# Table of interlayer binding energy and minimum direct gap for sheets that contain tellurium

The interlayer binding energy and minimum direct gap given here for 6 sheets that contain tellurium come from LDA calculations in CP2K.

```json
[
  {"crystal": "Bi2Te3", "form": "parallel, Te over Bi", "binding energy of the two layers (J/m²)": 0.220, "minimum direct gap (eV)": 0.70},
  {"crystal": "MoTe2", "form": "turned 180°, Te over Te", "binding energy of the two layers (J/m²)": 0.111, "minimum direct gap (eV)": 1.16},
  {"crystal": "BiSbTeSe2", "form": "parallel, Se over Bi", "binding energy of the two layers (J/m²)": 0.214, "minimum direct gap (eV)": 0.64},
  {"crystal": "GaInTe2", "form": "parallel, Te over a hollow", "binding energy of the two layers (J/m²)": 0.158, "minimum direct gap (eV)": 0.93},
  {"crystal": "InTe", "form": "parallel, Te over In", "binding energy of the two layers (J/m²)": 0.165, "minimum direct gap (eV)": 1.06},
  {"crystal": "MoTeSe", "form": "turned 180°, Te over Mo", "binding energy of the two layers (J/m²)": 0.263, "minimum direct gap (eV)": 0.83}
]
```

As a rule, the minimum direct gap is smaller where the interlayer binding energy is higher. The tendency fails for MoTeSe compared with BiSbTeSe2: interlayer binding energy 0.263 J/m² against 0.214 J/m², yet minimum direct gap 0.83 eV against 0.64 eV, so its minimum direct gap is larger despite its higher interlayer binding energy. The highest interlayer binding energy belongs to MoTeSe (0.263 J/m²), the lowest interlayer binding energy to MoTe2 (0.111 J/m²).